# Calculated mean nearest-neighbour distance and formation energy of crystals that contain cadmium

I've put the mean nearest-neighbour distance and formation energy of 12 crystals that contain cadmium into the table below. The figures come from PET-OMat-S calculations run in UPET. I worked out the mean atomic mass from each formula, so it isn't a product of the calculations.

```
crystal                mean atomic mass (u)  mean nearest-neighbour distance (Å)  formation energy (eV/atom)
La2CdGe (Amm2)                          116                                 3.04                       -0.55
CdAuSb (half-Heusler)                   144                                 2.90                       -0.04
HgCdTe2 (R3m)                           142                                 2.88                       -0.31
Al7Cd (P4/mmm)                           38                                 2.85                        0.07
Cd3Pb3Se4S2 (P4mm)                      112                                 2.81                       -0.48
Cd7Te5Se2 (R3m)                         113                                 2.79                       -0.50
CdCl2 (Pbcn)                             61                                 2.64                       -1.24
Cd2CuAg3Sn2Se8 (C2)                      93                                 2.57                       -0.35
Zn2Cd3Te2Se2S (Cm)                       91                                 2.57                       -0.56
MgCd2SeS2 (Imm2)                         65                                 2.52                       -0.87
Zn2Cd3HgS6 (Cm)                          72                                 2.45                       -0.60
Mg3Zn2Cd3S8 (Pm)                         50                                 2.43                       -0.97
```

In most cases a higher formation energy goes with a larger mean nearest-neighbour distance, although there are exceptions. Al7Cd has a higher formation energy than La2CdGe (0.07 eV/atom against -0.55 eV/atom), but its mean nearest-neighbour distance, 2.85 Å, is smaller than that of La2CdGe, 3.04 Å. Comparing Zn2Cd3HgS6 with CdCl2 turns up another exception. The formation energy of Zn2Cd3HgS6 is higher at -0.60 eV/atom, against -1.24 eV/atom for CdCl2, whereas its mean nearest-neighbour distance is smaller, at 2.45 Å against 2.64 Å. Of all the crystals here, La2CdGe has the largest mean nearest-neighbour distance (3.04 Å) and Mg3Zn2Cd3S8 the smallest (2.43 Å).